I calculated the net spin moment per atom and formation energy of 6 crystals of four elements with PBE, using VASP, and collected the results in the following table. The mean atomic mass in the table was not a result of the calculations but followed directly from the formula of each crystal.

```
crystal	net moment per atom (μB)	mean atomic mass (u)	formation energy (eV/atom)
LuYNi8B8 (P-4m2)	0.000	46	-0.45
Li3VGa2As3 (C2/c)	0.300	48	-0.34
La2Ni2Cu4P5 (I4/mmm)	0.000	62	-0.71
CrCo2ReP2 (Pmn2_1)	0.490	70	-0.47
LuAl2In2Ni (Cmcm)	0.000	86	-0.26
Sr4In13Fe3Au6 (P-6m2)	0.269	123	-0.28
```

Splitting the table into the 3 crystals that contain nickel and the rest gave a mean net spin moment per atom of 0.000 μB for the first group and 0.353 μB for the second. No clear relation between mean atomic mass and net spin moment per atom could be seen in this table.